Below are 14 point defects in crystals that contain germanium. Their change in volume per atom and distance to the site's neighbours come from calculations with GFN1-xTB in tblite.

```
crystal	crystal structure	defect	change in volume (%)	mean distance to neighbours (Å)
Ge7Sn	R3m	Sb-doped, cell of 32 atoms	0.97	2.682
Si2Ge3Sn	P3m1	Sb-doped, cell of 36 atoms	1.15	2.678
Si4GeSn3	P3m1	16.7% In	-0.86	2.645
SiGe7	Amm2	As-doped, cell of 32 atoms	-0.08	2.562
SiGe4	R-3m	Ga-doped, cell of 30 atoms	0.42	2.535
Si7Ge9	P3m1	As-doped, cell of 48 atoms	0.02	2.534
SiGe15	Pm	3.33% P	-0.57	2.521
Si3GeSn	R3m	P-doped, cell of 30 atoms	-0.34	2.517
Si3Ge2	R-3m	P-doped, cell of 30 atoms	-0.68	2.496
Ge9Sn	R3m	Si-doped, cell of 30 atoms	-0.34	2.495
Si7Ge3Sn2	P3m1	P-doped, cell of 36 atoms	-0.66	2.473
GeC	rock salt	N-doped, cell of 32 atoms	-0.06	2.249
Si3Ge4Sn	I2_12_12_1	B-doped, cell of 32 atoms	-2.75	2.184
Si5GeN8	Pm	O-doped, cell of 28 atoms	1.65	1.795
```

The distance to the site's neighbours does not tell us much about the change in volume per atom in this table. There is no clear pattern.